Crystals of three elements: calculated minimum optical phonon frequency and minimum direct gap

This table gives the minimum optical phonon frequency and minimum direct gap for 17 crystals of three elements. The values come from calculations with HSE06, done in the unnamed plane-wave code. Unlike the other columns, the mean atomic mass comes from the formula alone.

| crystal | structure | mean atomic mass (u) | min. optical phonon at Γ (cm⁻¹) | minimum direct gap (eV) |
|---|---|---|---|---|
| CsSnBr3 | Pnma | 98.27 | -48.3 | 3.4 |
| LaLuO3 | Pnma | 72.38 | 74.5 | 6.4 |
| LuTaO4 | Cmc2_1 | 69.99 | 70.0 | 5.5 |
| SrW2O6 | C2/m | 61.25 | 109.8 | 2.6 |
| CaCuAs | P6_3/mmc | 59.52 | 82.2 | 1.2 |
| CaPbO3 | R-3 | 59.05 | 104.6 | 3.2 |
| CsNbO3 | P4mm | 54.76 | 82.9 | 3.9 |
| MgCdS2 | P4/mmm | 50.21 | 82.7 | 2.5 |
| AlAgS2 | P3m1 | 49.74 | 32.3 | 2.9 |
| LuVO4 | I4_1/amd | 48.32 | 105.5 | 4.6 |
| NbInO4 | P2/c | 45.29 | 119.0 | 5.0 |
| ScCuS2 | I-42d | 43.16 | 64.7 | 2.5 |
| YGaO3 | R-3c | 41.33 | -118.6 | 5.9 |
| Sc2Ge2O7 | C2/m | 31.56 | 52.0 | 6.4 |
| MgMoO4 | I4_1/a | 30.71 | 48.7 | 4.0 |
| LiNbO3 | R3c | 29.57 | 154.0 | 5.2 |
| Y2C3N6 | C2/m | 27.08 | 109.7 | 3.8 |

The data give no clear trend between the mean atomic mass and the minimum optical phonon frequency. Among the crystals, 3 contain niobium. Their mean minimum optical phonon frequency is 118.6 cm⁻¹, against 55.0 cm⁻¹ for the rest. Of all crystals in the table, LiNbO3 has the highest minimum optical phonon frequency, at 154.0 cm⁻¹. The lowest minimum optical phonon frequency belongs to YGaO3, at -118.6 cm⁻¹.

A negative entry in the table marks an imaginary phonon frequency. It indicates that the structure is unstable in this form.